### Density and density of states near the Fermi level of crystals of space group P4/mmm: calculated values

In the table that follows, 11 crystals of space group P4/mmm are listed together with their density and density of states near the Fermi level. These values were not measured but calculated, with PBEsol in GPAW.

| crystal | density (g/cm³) | DOS within 0.2 eV of the Fermi level (states/eV per atom) |
|---|---|---|
| Cd2Hg2SO3 | 9.5 | 0.13 |
| CsZn4Bi2As | 7.0 | 0.28 |
| Al5Pt | 5.8 | 0.38 |
| KCu4Se3 | 5.8 | 0.39 |
| ScAlSb2 | 5.4 | 0.40 |
| GaCuTe2 | 7.4 | 0.45 |
| TiWN2 | 11.2 | 0.50 |
| ZnPbBi2 | 10.7 | 0.51 |
| TaRh6W | 14.4 | 0.57 |
| Ta3Al5W2 | 10.9 | 0.57 |
| PtW2Si5 | 10.4 | 0.72 |

The density of states near the Fermi level ranged from 0.13 states/eV per atom for Cd2Hg2SO3 to 0.72 states/eV per atom for PtW2Si5. Where the density of states near the Fermi level was higher, the density was mostly higher too. An exception was found in ScAlSb2 and Cd2Hg2SO3. Although the density of states near the Fermi level was higher for ScAlSb2 (0.40 states/eV per atom) than for Cd2Hg2SO3 (0.13 states/eV per atom), the density of ScAlSb2 was lower: 5.4 g/cm³ against 9.5 g/cm³. The 4 crystals that contain tungsten had a mean density of states near the Fermi level of 0.59 states/eV per atom, the others one of 0.36 states/eV per atom.